Using MACE-MPA-0 in MACE, I worked out the density and volume per atom for 11 crystals of space group P4mm that contain germanium, and these calculated values make up the table below. Unlike the other columns, the mean atomic mass comes straight from the formula rather than from the calculations.

\begin{tabular}{lrrr}
\hline
crystal & density (g/cm³) & mean atomic mass (u) & volume per atom (Å³) \\
\hline
Pt2SiGe & 13.32 & 122.7 & 15.30 \\
PdPtSiGe & 10.99 & 100.6 & 15.19 \\
WSiGe & 10.96 & 94.9 & 14.37 \\
TaWSi2Ge2 & 10.55 & 94.4 & 14.85 \\
NiPtSiGe & 10.47 & 88.6 & 14.06 \\
W2Si3Ge & 10.45 & 87.4 & 13.90 \\
CdCoNiGe & 9.13 & 75.7 & 13.77 \\
Co2NiPtSi2Ge2 & 9.10 & 71.6 & 13.07 \\
Ti2Mo2SiGe & 6.83 & 64.7 & 15.73 \\
LiLaCu4Ge4 & 6.45 & 69.1 & 17.79 \\
LiLaZn4Ge4 & 5.88 & 69.8 & 19.71 \\
\hline
\end{tabular}

Of the crystals in the table, LiLaZn4Ge4 has the largest volume per atom (19.71 Å³) and Co2NiPtSi2Ge2 has the smallest volume per atom (13.07 Å³). Knowing the density of a crystal in this table does not say much about its volume per atom. The density of a crystal can be found by dividing its mean atomic mass by its volume per atom. If the mass is in u and the volume in Å³, the result is multiplied by 1.6605 to convert it to g/cm³. The mean volume per atom is 14.56 Å³ for the 8 crystals that contain silicon and 17.09 Å³ for all the others.